**Electron affinity, minimum direct gap and ionisation energy for a set of single layers**

For 14 single layers, we calculated the electron affinity, minimum direct gap and ionisation energy using HSE06 as implemented in VASP, and the results are collected here. The crystal structures were relaxed beforehand with PBEsol.

| crystal | electron affinity (eV) | minimum direct gap (eV) | ionisation energy (eV) |
|---|---|---|---|
| GeI2 | 3.42 | 3.196 | 6.2 |
| CuBr | 3.12 | 3.251 | 6.4 |
| HgBr2 | 4.44 | 3.327 | 7.8 |
| AgBr | 4.14 | 3.088 | 7.2 |
| Sn2BrN | 4.63 | 1.012 | 5.4 |
| AuBr | 5.34 | 1.476 | 6.7 |
| CdGeBr6 | 5.06 | 2.723 | 7.8 |
| GaSBr | 4.49 | 2.506 | 6.9 |
| GeSnSe4 | 5.35 | 0.998 | 6.2 |
| HfPtSe2S2 | 4.73 | 1.669 | 5.9 |
| MgBr2 | 2.07 | 6.114 | 8.2 |
| HgGeI4 | 4.60 | 2.339 | 6.3 |
| Sn3Se2S4 | 4.92 | 1.784 | 6.7 |
| BiSbBr6 | 3.98 | 3.403 | 7.3 |

The electron affinity ranges from 2.07 eV for MgBr2 to 5.35 eV for GeSnSe4. The minimum direct gap and the electron affinity broadly move in opposite directions: where the minimum direct gap is larger, the electron affinity is mostly smaller. The trend does not hold for CdGeBr6 and Sn2BrN. Although CdGeBr6 has the larger minimum direct gap (2.723 eV versus 1.012 eV), its electron affinity of 5.06 eV is larger than the 4.63 eV of Sn2BrN. Likewise, HgBr2 combines a larger minimum direct gap than GeI2 (3.327 eV compared with 3.196 eV) with an electron affinity that is larger (4.44 eV compared with 3.42 eV). On average, the electron affinity is 5.00 eV for the 3 crystals that contain selenium and 4.12 eV for the others.